# Data for films with (11-20) faces: density of states near the Fermi level and mean nearest-neighbour distance

Listed below are 15 films with (11-20) faces with their density of states near the Fermi level and mean nearest-neighbour distance. All values were computed with PBE using GPAW.

\begin{tabular}{lrrrr}
\hline
crystal & crystal structure & film & DOS within 0.2 eV of the Fermi level (states/eV per atom) & mean nearest-neighbour distance (Å) \\
\hline
InCuAuSb(11-20) & P3m1 & 8.6 Å & 0.54 & 2.67 \\
CoNiSi2As2(11-20) & R3m & 4.1 Å & 0.38 & 2.27 \\
CaGa2(11-20) & P6/mmm & 6.5 Å & 1.03 & 2.79 \\
Si2GeC(11-20) & R3m & 5.3 Å & 0.48 & 2.01 \\
Al(11-20) & hcp & 9.9 Å & 0.50 & 2.78 \\
InHg(11-20) & – & 7 Å, Hg at the surface & 0.44 & 3.08 \\
TaCu(11-20) & R-3m & 7.0 Å & 0.85 & 2.62 \\
WSiC2(11-20) & R3m & 9.3 Å & 0.40 & 1.91 \\
CoNiSi4(11-20) & R-3m & 5.7 Å & 0.59 & 2.32 \\
SnGeSiC(11-20) & R3m & 5.7 Å & 0.48 & 2.07 \\
AgAu(11-20) & R-3m & 8.8 Å & 0.32 & 2.86 \\
BaSi2(11-20) & CdI2 type & 8.2 Å & 0.33 & 2.76 \\
PdPtSi4(11-20) & R-3m & 8.7 Å & 0.43 & 2.50 \\
InTl(11-20) & R-3m & 8.7 Å & 0.57 & 3.29 \\
PdPt(11-20) & R-3m & 5.6 Å & 1.99 & 2.63 \\
\hline
\end{tabular}

Of the crystals listed, PdPt(11-20) has the highest density of states near the Fermi level (1.99 states/eV per atom) and AgAu(11-20) the lowest (0.32 states/eV per atom). The data show no systematic dependence of mean nearest-neighbour distance on density of states near the Fermi level.